**Crystals of the Cu3Au type, density and lattice parameter a**

Data: density and lattice parameter a of 9 crystals of the Cu3Au type, each value calculated in UPET with PET-MAD-S 1.6.

<table>
<tr><th>crystal</th><th>density (g/cm³)</th><th>a (Å)</th></tr>
<tr><td>MgIn3</td><td>6.36</td><td>4.583</td></tr>
<tr><td>TiZn3</td><td>6.98</td><td>3.872</td></tr>
<tr><td>Cu3Rh</td><td>10.02</td><td>3.651</td></tr>
<tr><td>Th3Y</td><td>10.25</td><td>5.029</td></tr>
<tr><td>YTl3</td><td>10.99</td><td>4.734</td></tr>
<tr><td>Cu3Pt</td><td>12.80</td><td>3.685</td></tr>
<tr><td>CdPt3</td><td>17.98</td><td>4.009</td></tr>
<tr><td>ZnPt3</td><td>18.28</td><td>3.895</td></tr>
<tr><td>HgPt3</td><td>19.79</td><td>4.040</td></tr>
</table>

The lattice parameter a ranges from 3.651 Å for Cu3Rh to 5.029 Å for Th3Y. Between the lattice parameter a and the density there is no clear relation in this data. The lattice parameter a increases at every step along ZnPt3 3.895 Å, CdPt3 4.009 Å, HgPt3 4.040 Å, where only one element changes down a group. TiZn3 and ZnPt3 have nearly the same lattice parameter a (3.872 Å and 3.895 Å) but clearly different values of density (6.98 g/cm³ and 18.28 g/cm³). Of the crystals in the table, 4 contain platinum. Their mean lattice parameter a is 3.907 Å, against 4.374 Å for the remaining ones.